### Effective hole mass, effective electron mass and mean nearest-neighbour distance of sheets that contain zirconium

Using GPAW 26.7.0 and PBE+D3(BJ), we calculated the effective hole mass, effective electron mass and mean nearest-neighbour distance of 6 sheets that contain zirconium, and the table that follows lists them for each crystal.

| crystal | form | hole mass (mₑ) | electron mass (mₑ) | mean nearest-neighbour distance (Å) |
|---|---|---|---|---|
| ZrPI | 2 layers | 0.4 | 0.57 | 2.70 |
| ZrHfSe2S2 | 2 layers | 0.2 | 0.38 | 2.59 |
| ZrS2 | 2 layers | 0.3 | 0.49 | 2.56 |
| ZrHf3S8 | single layer | 0.3 | 0.42 | 2.55 |
| ZrBrN | single layer | 0.5 | 0.32 | 2.39 |
| ZrTiN2Cl2 | 2 layers | 0.3 | 0.33 | 2.23 |

As for the mean nearest-neighbour distance, the two ends of the range are marked by ZrPI with 2.70 Å and by ZrTiN2Cl2 with 2.23 Å. On the whole, the mean nearest-neighbour distance rises along with the effective electron mass: where the effective electron mass is larger, the mean nearest-neighbour distance is usually larger too. Not every pair follows the trend. Compare ZrS2 and ZrHfSe2S2: the effective electron mass is 0.49 mₑ for ZrS2 and 0.38 mₑ for ZrHfSe2S2, while the mean nearest-neighbour distance is 2.56 Å and 2.59 Å, so here the mean nearest-neighbour distance is smaller for the crystal whose effective electron mass is larger.